### Crystals of four elements: effective electron mass, effective hole mass and minimum direct gap

This table holds calculated effective electron mass, effective hole mass and minimum direct gap for 12 crystals of four elements. The method was revTPSS, and the program was VASP. All calculations use structures relaxed with r2SCAN. Mean atomic masses come from the formulas, not from the calculations.

| crystal | structure | electron mass (mₑ) | mean atomic mass (u) | hole mass (mₑ) | minimum direct gap (eV) |
|---|---|---|---|---|---|
| Cd4Pb2Se3S3 | P3m1 | 0.3 | 99.8 | 0.9 | 1.457 |
| Lu2BeP2S | P-6m2 | 0.5 | 75.5 | 0.4 | 1.419 |
| Y3GeN3O2 | Fmm2 | 0.7 | 45.9 | 0.9 | 2.475 |
| ScAlIn2N4 | C2/m | 0.2 | 44.7 | 0.5 | 1.831 |
| Zr2InAgO6 | I-42m | 0.3 | 50.1 | 2.3 | 1.195 |
| Y2BeP2S | P-6m2 | 0.6 | 46.8 | 0.5 | 1.426 |
| ScGa2InO6 | P-3m1 | 0.3 | 39.5 | 2.3 | 2.441 |
| Sc2AlBiO6 | R3 | 0.9 | 42.2 | 2.4 | 2.604 |
| NaLaSi2O6 | P4/mmm | 0.4 | 31.4 | 1.1 | 4.203 |
| Si2GeSnO8 | P3 | 0.6 | 31.3 | 2.5 | 3.784 |
| Ba3Nb2SnO9 | P6_3/mmc | 1.1 | 57.4 | 0.9 | 2.044 |
| RbCa4AsO3 | P-6m2 | 0.4 | 41.0 | 2.1 | 1.842 |

- Minimum direct gap ranges from 1.195 eV for Zr2InAgO6 to 4.203 eV for NaLaSi2O6.
- As a rule, though not in every case, the crystals with a larger minimum direct gap have a lower mean atomic mass.
- The tendency fails for Cd4Pb2Se3S3 and Zr2InAgO6: minimum direct gap 1.457 eV against 1.195 eV, mean atomic mass 99.8 u against 50.1 u. The crystal with the larger minimum direct gap, Cd4Pb2Se3S3, has the higher mean atomic mass.
- Y3GeN3O2 and RbCa4AsO3 are also an exception: Y3GeN3O2 has the larger minimum direct gap (2.475 eV against 1.842 eV), yet its mean atomic mass is higher (45.9 u against 41.0 u).
- The minimum direct gap averages 1.434 eV among the 3 crystals that contain sulfur and 2.491 eV among the rest.